## Calculated Debye temperature, maximum zone-centre phonon frequency without LO shift and volume per atom of crystals of space group P4/mmm

This table gives Debye temperature, maximum zone-centre phonon frequency without LO shift and volume per atom for 9 crystals of space group P4/mmm. Calculations done in the unnamed plane-wave code at the PBE level.

| crystal | elastic Debye temperature (K) | max. phonon at Γ, no LO shift (cm⁻¹) | volume per atom (Å³) |
|---|---|---|---|
| TiAlC2 | 796.90 | 584 | 10.1 |
| K2TaSbO6 | 613.50 | 769 | 13.0 |
| TiAlCo2 | 539.12 | 385 | 12.4 |
| LaTi2AgO6 | 527.02 | 715 | 12.0 |
| LiSn2BiO6 | 440.43 | 745 | 13.4 |
| NaSc2AgTe4 | 226.74 | 226 | 26.9 |
| In2TeSe | 199.05 | 125 | 28.6 |
| LaZnPt2 | 174.52 | 162 | 19.6 |
| MgIn3 | 149.35 | 175 | 25.7 |

- Crystals with a higher Debye temperature mostly have a smaller volume per atom. Not without exceptions.
- K2TaSbO6 is an exception with respect to LaTi2AgO6. Its Debye temperature is higher (613.50 K against 527.02 K), but its volume per atom is larger (13.0 Å³ against 12.0 Å³).
- Of these crystals, 3 contain titanium. Their Debye temperatures average 621.01 K, against 300.60 K for the others.
- The Debye temperature of TiAlC2 is the highest here, 796.90 K. That of MgIn3 is the lowest, 149.35 K.